Calculated estimated Vickers hardness, elastic constant C33 and Poisson's ratio of 8 crystals that contain tin. Method PBEsol, program unnamed.

| crystal | structure | estimated Vickers hardness (GPa) | C33 (GPa) | Poisson's ratio |
|---|---|---|---|---|
| Si2Ge2SnC | P3m1 | 9 | 203 | 0.2356 |
| Si2GeSn | P31m | 7 | 159 | 0.2365 |
| Si7Sn3 | R3m | 6 | 149 | 0.2542 |
| Sn3N4 | P31c | 7 | 186 | 0.3346 |
| Ge3Sn2C | P3m1 | 6 | 154 | 0.2698 |
| Ge3Sn | P-4m2 | 5 | 94 | 0.2444 |
| Si13Sn | R3 | 9 | 181 | 0.2335 |
| Sn3N4 | P6_3/m | 5 | 258 | 0.3749 |

Crystals with a higher Poisson's ratio mostly have a lower estimated Vickers hardness. Against the trend, Sn3N4 (P31c) has a higher Poisson's ratio than Ge3Sn, 0.3346 against 0.2444, while its estimated Vickers hardness of 7 GPa is higher than the 5 GPa of Ge3Sn. For Si2Ge2SnC and Si2GeSn, Poisson's ratio is nearly equal at 0.2356 and 0.2365, yet estimated Vickers hardness is 9 GPa and 7 GPa. Crystals that contain silicon (4 of them) average 0.2399 in Poisson's ratio, against 0.3059 for the others. Poisson's ratio is highest for Sn3N4 (P6_3/m) (0.3749) and lowest for Si13Sn (0.2335).